VASP calculations with PBE supplied the band gap and volume per atom of the 7 crystals of space group I4/mcm that contain oxygen tabulated below. Unlike the other columns, the mean atomic mass requires no calculation beyond the formula.

| crystal | mean atomic mass (u) | band gap (eV) | volume per atom (Å³) |
|---|---|---|---|
| MgGeO3 | 28.99 | 2.20 | 9.92 |
| ScInO3 | 41.55 | 1.49 | 13.08 |
| CaRuO3 | 37.83 | 0.00 | 11.72 |
| LuBiO3 | 86.39 | 0.00 | 16.13 |
| SrPbO3 | 68.56 | 0.17 | 15.40 |
| LuInO3 | 67.56 | 1.55 | 13.32 |
| PbZrO3 | 69.28 | 2.18 | 14.44 |

- Between MgGeO3, at 9.92 Å³, and LuBiO3, at 16.13 Å³, lie all other volumes per atom of the table.
- In most cases, a crystal whose volume per atom is larger also has a higher mean atomic mass.
- SrPbO3 runs against this tendency: its volume per atom of 15.40 Å³ is larger than that of PbZrO3 (14.44 Å³), yet its mean atomic mass, 68.56 u, is lower than the 69.28 u of PbZrO3.